### Calculated densities of states near the Fermi level of crystals that contain phosphorus

We calculated the densities of states near the Fermi level of 13 crystals that contain phosphorus. The method was PBE. The calculations ran in ABINIT. The crystal structures were relaxed beforehand with PBEsol. The mean atomic mass comes from the formula alone. No calculation was needed for it.

| crystal | mean atomic mass (u) | DOS within 0.2 eV of the Fermi level (states/eV per atom) |
|---|---|---|
| YP2 (P6/mmm) | 50 | 0.390 |
| WP2 (C2/m) | 82 | 0.273 |
| In2B2SbP3 (Fmm2) | 58 | 0.406 |
| TaNbP2 (P-6m2) | 84 | 0.186 |
| Ti2SnP (P6_3/mmc) | 61 | 0.795 |
| TaNbP2 (Pmm2) | 84 | 0.179 |
| Y2PCl3 (P4/mmm) | 53 | 0.222 |
| SrTaP2I (Ima2) | 91 | 0.272 |
| SrTaP2Cl (Ima2) | 73 | 0.183 |
| Mg3Sb2P4 (P-43m) | 49 | 0.221 |
| Ta2VP3 (P-6) | 84 | 0.486 |
| Li2AuP (P6_3/mmc) | 60 | 0.078 |
| CaPd2P2 (I4/mmm) | 63 | 0.359 |

For these crystals, knowing the mean atomic mass does not help to guess the density of states near the Fermi level. Ti2SnP (61 u) and Li2AuP (60 u) are close in mean atomic mass. In density of states near the Fermi level they are far apart, at 0.795 states/eV per atom and 0.078 states/eV per atom.